For 7 crystals that contain scandium, the table gives the maximum zone-centre phonon frequency without LO shift, Young's modulus and band gap, as calculated with PBEsol in VASP 6.6.1.

```
crystal      structure  max. phonon at Γ, no LO shift (cm⁻¹)  Young's modulus (GPa)  band gap (eV)
MgScAu2        Heusler                                251.58                    103           0.00
MgScSe2I          P2/m                                288.39                     34           1.04
Y3Sc2AlN6         P2/m                                631.12                    297           0.15
ScAl2GaN4           Cm                                706.15                    207           3.01
Li2ScBiS4         C2/m                                313.69                     77           1.48
Sc3InN4          Pm-3m                                531.52                    341           0.36
ScPt2      cubic Laves                                268.81                    242           0.00
```

ScAl2GaN4 has the highest maximum zone-centre phonon frequency without LO shift in the table, 706.15 cm⁻¹, and MgScAu2 the lowest, 251.58 cm⁻¹. In most cases, the crystal with the larger band gap also has the higher maximum zone-centre phonon frequency without LO shift. This does not hold for MgScSe2I and Y3Sc2AlN6. The band gap of MgScSe2I, 1.04 eV, exceeds the 0.15 eV of Y3Sc2AlN6, but the maximum zone-centre phonon frequency without LO shift of MgScSe2I is lower: 288.39 cm⁻¹ against 631.12 cm⁻¹.